## Crystals that contain tellurium: calculated effective electron mass, mean nearest-neighbour distance and effective hole mass

The effective electron mass, mean nearest-neighbour distance and effective hole mass given below for 10 crystals that contain tellurium were obtained from PBE calculations performed with CP2K 2026.2.

| crystal | electron mass (mₑ) | mean nearest-neighbour distance (Å) | hole mass (mₑ) |
|---|---|---|---|
| TiFeTe (half-Heusler) | 0.658 | 2.56 | 1.24 |
| K4MnZnTe4 (I222) | 0.733 | 3.06 | 0.58 |
| GeTeO4 (Cmmm) | 0.974 | 2.00 | 0.54 |
| CdPbTe2 (R3m) | 0.214 | 2.95 | 0.49 |
| Zn8TeSeS6 (Cm) | 0.140 | 2.38 | 0.35 |
| Sc2GeTe2S2 (Imm2) | 0.722 | 2.56 | 0.34 |
| Sc2GeTe2S2 (I-4m2) | 0.460 | 2.69 | 0.26 |
| AlCuTe2 (I-42d) | 0.098 | 2.64 | 0.24 |
| ZnGa2Te4 (I-4) | 0.105 | 2.68 | 0.20 |
| Zn5Te4S (R3m) | 0.094 | 2.58 | 0.18 |

The data do not reveal any clear connection between the mean nearest-neighbour distance and the effective electron mass. K4MnZnTe4 shows the largest mean nearest-neighbour distance of all entries, 3.06 Å. At the other end of the range lies GeTeO4, with 2.00 Å. Although the mean nearest-neighbour distance is nearly identical for Sc2GeTe2S2 (I-4m2) (2.69 Å) and ZnGa2Te4 (2.68 Å), their effective electron masses differ markedly, at 0.460 mₑ and 0.105 mₑ.